Films with (11-20) faces: band gap, ionisation energy and electron affinity

Calculations with optB88-vdW in CP2K gave the band gap, ionisation energy and electron affinity of 17 films with (11-20) faces, which are listed in the table. Relaxed structures were taken from prior r2SCAN calculations.

```
crystal,crystal structure,film,band gap (eV),ionisation energy (eV),electron affinity (eV)
SrBi2O6(11-20),P-31m,5.6 Å,0.919,7.4,6.49
Al2GaAsP2(11-20),P3m1,5.9 Å,0.550,5.7,5.11
Al3In2P5(11-20),R3m,6.0 Å,0.711,5.7,4.97
NaSbO3(11-20),R-3,5.3 Å,2.342,7.0,4.65
InBP2(11-20),R3m,7.3 Å,0.690,5.2,4.53
GaCuO2(11-20),R-3m,8.9 Å,0.584,4.9,4.35
TaSiC2(11-20),R3m,6.4 Å,0.227,4.5,4.32
Pb2TeS(11-20),R-3m,10.9 Å,0.209,4.5,4.28
GaInAs2(11-20),R3m,8.3 Å,0.941,5.1,4.15
CdSnAs2(11-20),R-3m,4.0 Å,1.257,5.3,4.07
SnPb4Te5(11-20),R-3m,9.1 Å,0.821,4.8,3.95
Al4PN3(11-20),P3m1,8.2 Å,1.123,4.7,3.60
ZnCd4Te5(11-20),R3m,4.5 Å,2.156,5.5,3.37
Sr2Au2AsP(11-20),P-6m2,4.4 Å,0.647,3.9,3.21
BaAgAs(11-20),P6_3/mmc,9.0 Å,0.349,3.5,3.15
Sc3AlN4(11-20),R-3m,6.2 Å,1.222,4.0,2.82
Cs2O(11-20),R-3m,10.3 Å,0.720,2.5,1.81
```

At the two ends of the range of electron affinity stood SrBi2O6(11-20) with 6.49 eV and Cs2O(11-20) with 1.81 eV. In most pairs of crystals, the one with the higher ionisation energy also had the larger electron affinity. ZnCd4Te5(11-20) and TaSiC2(11-20) did not fit this. The ionisation energy of ZnCd4Te5(11-20) was higher (5.5 eV against 4.5 eV), but its electron affinity, 3.37 eV, was smaller than the 4.32 eV of TaSiC2(11-20).